The table lists the formation energy, lattice parameter a and minimum direct gap of 9 crystals of space group P4/nbm, calculated with PBEsol in the unnamed plane-wave code.

| crystal | formation energy (eV/atom) | a (Å) | minimum direct gap (eV) |
|---|---|---|---|
| SrAlGaSe4 | -1.1478 | 7.669 | 1.990 |
| LaScAl2O6 | -3.2488 | 5.225 | 2.875 |
| ZrSiO4 | -3.1145 | 5.070 | 3.512 |
| YTaO4 | -3.3177 | 5.309 | 4.266 |
| LaLuAl2O6 | -3.3298 | 5.249 | 3.432 |
| SrAlGaS4 | -1.3424 | 7.362 | 2.784 |
| LaAl2BiO6 | -2.7677 | 5.317 | 3.179 |
| BiVO4 | -1.9644 | 5.586 | 1.384 |
| ZrGeO4 | -2.6123 | 5.117 | 3.643 |

The highest formation energy belongs to SrAlGaSe4, the lowest to LaLuAl2O6. The formation energy tends to be lower where the minimum direct gap is larger. ZrGeO4 runs against this: its minimum direct gap is larger than that of LaScAl2O6 (3.643 eV against 2.875 eV), but its formation energy is higher (-2.6123 eV/atom against -3.2488 eV/atom). Mean formation energy: -3.1154 eV/atom for the 3 crystals that contain lanthanum, -2.2498 eV/atom for the rest.